**Calculated density, band gap and lattice parameter a for crystals with the zinc-blende structure**

The table below lists the density, band gap and lattice parameter a of 11 crystals with the zinc-blende structure, which I calculated with MS2 in GPAW. I derived the mean atomic mass from each formula. It is not an output of the calculations.

| crystal | density (g/cm³) | mean atomic mass (u) | band gap (eV) | a (Å) |
|---|---|---|---|---|
| HgSe | 7.922 | 140 | 0.000 | 6.166 |
| ZnO | 5.685 | 41 | 0.618 | 4.564 |
| InN | 6.880 | 64 | 0.000 | 4.992 |
| InP | 4.724 | 73 | 1.033 | 5.896 |
| TiGe | 4.117 | 60 | 0.228 | 5.793 |
| ZnS | 4.122 | 49 | 2.483 | 5.395 |
| AgBr | 5.135 | 94 | 1.353 | 6.239 |
| ZnTe | 5.749 | 96 | 1.608 | 6.064 |
| InBi | 7.159 | 162 | 0.000 | 6.697 |
| NbGe | 5.654 | 83 | 0.000 | 5.794 |
| GeSn | 5.588 | 96 | 0.000 | 6.104 |

InBi has the largest lattice parameter a in the table, at 6.697 Å, and ZnO the smallest lattice parameter a, at 4.564 Å. In general, a larger lattice parameter a goes with a higher mean atomic mass in this set, with some exceptions.

One exception is AgBr: its lattice parameter a is larger than that of ZnTe (6.239 Å against 6.064 Å), yet its mean atomic mass is lower (94 u against 96 u). Mean lattice parameter a: 5.341 Å for the 3 crystals that contain zinc, 5.960 Å for the others.